# Computed ionisation energy, minimum direct gap and electron affinity of films with (001) faces

The following table summarizes calculated ionisation energy, minimum direct gap and electron affinity for 9 films with (001) faces. The calculations employed revTPSS as implemented in VASP. The crystal structures entering these calculations had been optimized with PBE.

| crystal | crystal structure | film | ionisation energy (eV) | minimum direct gap (eV) | electron affinity (eV) |
|---|---|---|---|---|---|
| ZrTiO4(001) | P2_1 | 10.3 Å | 4.22 | 2.8 | 1.462 |
| MgO(001) | Pm-3n | 9.4 Å | 4.29 | 0.9 | 3.431 |
| Si3Ge(001) | Cmcm | 7.8 Å, H-capped | 4.77 | 1.2 | 3.536 |
| Lu2Sc2SeO5(001) | – | 12 Å, Se at the surface | 4.94 | 0.5 | 4.417 |
| AlBiO3(001) | C2/m | 13.5 Å | 5.07 | 1.7 | 3.412 |
| LuScO3(001) | – | 12 Å, O at the surface | 6.05 | 4.1 | 1.998 |
| LiAlO2(001) | P4_12_12 | 9.4 Å | 6.32 | 3.9 | 2.382 |
| MgF2(001) | rutile | 4.6 Å | 7.60 | 6.0 | 1.651 |
| TiGe2O6(001) | C2 | 5.9 Å | 7.85 | 3.1 | 4.843 |

A larger minimum direct gap is, for the most part, accompanied by a higher ionisation energy. One departure from the trend concerns ZrTiO4(001) and Lu2Sc2SeO5(001): the minimum direct gap of ZrTiO4(001) is larger (2.8 eV versus 0.5 eV), yet its ionisation energy (4.22 eV) is lower than that of Lu2Sc2SeO5(001) (4.94 eV). Similarly, LuScO3(001) and TiGe2O6(001) depart from the trend: although the minimum direct gap of LuScO3(001) is larger (4.1 eV compared with 3.1 eV), its ionisation energy is lower (6.05 eV versus 7.85 eV).